The following values of maximum zone-centre phonon frequency without LO shift, density and mean nearest-neighbour distance were obtained from PET-MAD-S 1.6 calculations in UPET for 8 crystals of space group P-42_1m.

\begin{tabular}{lrrr}
\hline
crystal & max. phonon at Γ, no LO shift (cm⁻¹) & density (g/cm³) & mean nearest-neighbour distance (Å) \\
\hline
AlGaSeO6 & 833 & 5.42 & 1.83 \\
WMoO4 & 817 & 8.55 & 1.99 \\
WO3 & 1031 & 6.92 & 1.78 \\
Au3Se2 & 191 & 10.97 & 2.61 \\
MgTe3 & 238 & 4.90 & 2.87 \\
AlGaWO6 & 869 & 6.95 & 1.90 \\
RuWO4 & 794 & 8.87 & 1.93 \\
WSe3 & 357 & 4.51 & 2.30 \\
\hline
\end{tabular}

The table shows a tendency for the mean nearest-neighbour distance to be smaller in crystals whose maximum zone-centre phonon frequency without LO shift is higher. The tendency does not hold for every pair. For WMoO4, the maximum zone-centre phonon frequency without LO shift is higher than for RuWO4 (817 cm⁻¹ and 794 cm⁻¹), but the mean nearest-neighbour distance is larger (1.99 Å and 1.93 Å). Among these crystals, the maximum zone-centre phonon frequency without LO shift of WO3 is the highest, at 1031 cm⁻¹. That of Au3Se2 is the lowest, at 191 cm⁻¹.